Below are mean nearest-neighbour distance, density and maximum zone-centre phonon frequency without LO shift of 10 crystals of three elements. All values were calculated with r2SCAN+D3(BJ) using the unnamed code.

| crystal | structure | mean nearest-neighbour distance (Å) | density (g/cm³) | max. phonon at Γ, no LO shift (cm⁻¹) |
|---|---|---|---|---|
| Al2AsP | R3m | 2.3889 | 3.100 | 454.6 |
| Ca2Al2Se5 | P-3m1 | 2.5233 | 3.808 | 476.0 |
| LiAsI4 | C2/m | 2.8834 | 4.885 | 252.4 |
| Cs2PdI6 | Fm-3m | 2.9989 | 5.151 | 198.3 |
| AsTeI | P3m1 | 2.8773 | 5.717 | 217.9 |
| Ba2SiO4 | I4/mmm | 2.0651 | 6.308 | 697.5 |
| LiTaO3 | cubic perovskite | 2.1237 | 6.490 | 617.5 |
| WMo3Se8 | P-6m2 | 2.5256 | 7.455 | 356.5 |
| LiWO3 | R-3c | 1.9578 | 7.701 | 831.1 |
| YRh3C | Pm-3m | 2.2379 | 9.632 | 339.1 |

Where the mean nearest-neighbour distance is larger, the maximum zone-centre phonon frequency without LO shift is usually lower. Compare Ca2Al2Se5 with YRh3C: mean nearest-neighbour distance 2.5233 Å and 2.2379 Å, maximum zone-centre phonon frequency without LO shift 476.0 cm⁻¹ and 339.1 cm⁻¹. Here the larger mean nearest-neighbour distance comes with the higher maximum zone-centre phonon frequency without LO shift. Cs2PdI6 has the largest mean nearest-neighbour distance in the table, 2.9989 Å, and LiWO3 the smallest, 1.9578 Å.